### Work function and density of states near the Fermi level across films with (110) faces

For 6 films with (110) faces I calculated the work function and density of states near the Fermi level with r2SCAN+SOC, using VASP 6.6.1, and collected the results below. Before these calculations, the structures had been relaxed with PBEsol.

<table>
<tr><th>crystal</th><th>crystal structure</th><th>film</th><th>work function (eV)</th><th>DOS within 0.2 eV of the Fermi level (states/eV per atom)</th></tr>
<tr><td>LaPtGe(110)</td><td>I4_1md</td><td>7.5 Å</td><td>3.5</td><td>0.667</td></tr>
<tr><td>LiBi(110)</td><td>P4/mmm</td><td>21.3 Å</td><td>3.7</td><td>0.253</td></tr>
<tr><td>RhPb(110)</td><td>CsCl type</td><td>9.4 Å</td><td>4.2</td><td>0.760</td></tr>
<tr><td>CoNi(110)</td><td>P4/mmm</td><td>5.1 Å</td><td>4.7</td><td>0.911</td></tr>
<tr><td>WMo2(110)</td><td>–</td><td>9 Å, Mo at the surface</td><td>4.8</td><td>0.780</td></tr>
<tr><td>ReWMo(110)</td><td>–</td><td>9 Å, Re at the surface</td><td>5.0</td><td>0.836</td></tr>
</table>

- On the whole, work function goes up with density of states near the Fermi level: where the density of states near the Fermi level is higher, the work function tends to be larger too.
- LaPtGe(110) and LiBi(110) go against this. LaPtGe(110) has the higher density of states near the Fermi level of the two (0.667 states/eV per atom against 0.253 states/eV per atom), yet its work function is smaller: 3.5 eV against 3.7 eV.
- Of all the crystals here, LaPtGe(110) has the smallest work function, 3.5 eV, and ReWMo(110) the largest, 5.0 eV.